Crystals that contain nickel: minimum direct gaps

I calculated the minimum direct gaps of 13 crystals that contain nickel with PBE, running CP2K 2026.2, and set out the values in the table below. I did not relax the structures with the method used for the properties but beforehand, with PBEsol. The mean atomic mass is derived from the formula of each crystal and not from the calculations.

| crystal | structure | mean atomic mass (u) | minimum direct gap (eV) |
|---|---|---|---|
| Ti2NiPtSn2 | R3m | 98 | 1.04 |
| NiF2 | P4_2/mnm | 32 | 1.67 |
| Rb2NiF6 | Fm-3m | 38 | 1.87 |
| K2NiF6 | Fm-3m | 28 | 1.78 |
| Sc2Ni2SnTe | R3m | 76 | 0.77 |
| ScNiSb | half-Heusler | 75 | 1.29 |
| Cs4NiPdSb4 | C2/m | 118 | 0.52 |
| VCoNiSi3 | R3m | 42 | 0.87 |
| NiF2 | rutile | 32 | 1.67 |
| LuNiSb | half-Heusler | 118 | 1.24 |
| HfNiSi | half-Heusler | 88 | 1.19 |
| TiNiSi | half-Heusler | 45 | 1.31 |
| Cs2NiF6 | Fm-3m | 49 | 1.90 |

There is a tendency, though not a strict one, for the mean atomic mass to decrease as the minimum direct gap increases. Consider LuNiSb and Sc2Ni2SnTe. The minimum direct gap is 1.24 eV for LuNiSb and 0.77 eV for Sc2Ni2SnTe, so LuNiSb has the larger minimum direct gap. Its mean atomic mass, however, is higher: 118 u, as against 76 u. I find another exception in Cs2NiF6 and NiF2 (P4_2/mnm). With a minimum direct gap of 1.90 eV, Cs2NiF6 exceeds NiF2 (P4_2/mnm) (1.67 eV), but the mean atomic mass of Cs2NiF6, 49 u, is higher than the 32 u found for NiF2 (P4_2/mnm).